### Status of the effective electron mass and minimum direct gap calculations for crystals of space group C2

In this round I calculated effective electron mass and minimum direct gap for 11 crystals of space group C2 using VASP 6.6.1 with LDA, and I list the values here. The column of mean atomic mass is derived from the formula of each crystal rather than calculated.

| crystal | electron mass (mₑ) | minimum direct gap (eV) | mean atomic mass (u) |
|---|---|---|---|
| Mg5CdTe6 | 0.412 | 1.1 | 83.3 |
| Al2Cu2Se3S | 0.140 | 1.2 | 56.3 |
| Si5SnC6 | 0.294 | 1.5 | 27.6 |
| ZnGe2SnO7 | 0.254 | 2.2 | 40.1 |
| BaSr2Zn3O6 | 0.369 | 2.3 | 50.4 |
| MgGe2SnO7 | 0.303 | 2.7 | 36.4 |
| SnSiO4 | 0.594 | 3.0 | 35.1 |
| TaGaO4 | 0.784 | 3.4 | 52.4 |
| Si3SnO8 | 0.676 | 3.5 | 27.6 |
| SiGe3O8 | 0.470 | 3.5 | 31.2 |
| Si2GeO6 | 0.510 | 4.9 | 25.0 |

The effective electron mass ranges from 0.140 mₑ for Al2Cu2Se3S to 0.784 mₑ for TaGaO4. As far as I can see, the effective electron mass tends to follow the minimum direct gap: where the minimum direct gap is larger, the effective electron mass is usually larger too. The trend does not hold for ZnGe2SnO7 and Mg5CdTe6. Although the minimum direct gap of ZnGe2SnO7 is larger (2.2 eV compared with 1.1 eV), its effective electron mass of 0.254 mₑ is smaller than the 0.412 mₑ of Mg5CdTe6. I also found Si2GeO6 and TaGaO4 to go against the trend. The minimum direct gap of Si2GeO6 is larger, at 4.9 eV compared with 3.4 eV for TaGaO4, but its effective electron mass is smaller, at 0.510 mₑ against 0.784 mₑ. Among the crystals that contain oxygen, 8 in all, the effective electron mass averages 0.495 mₑ, against 0.282 mₑ for the others.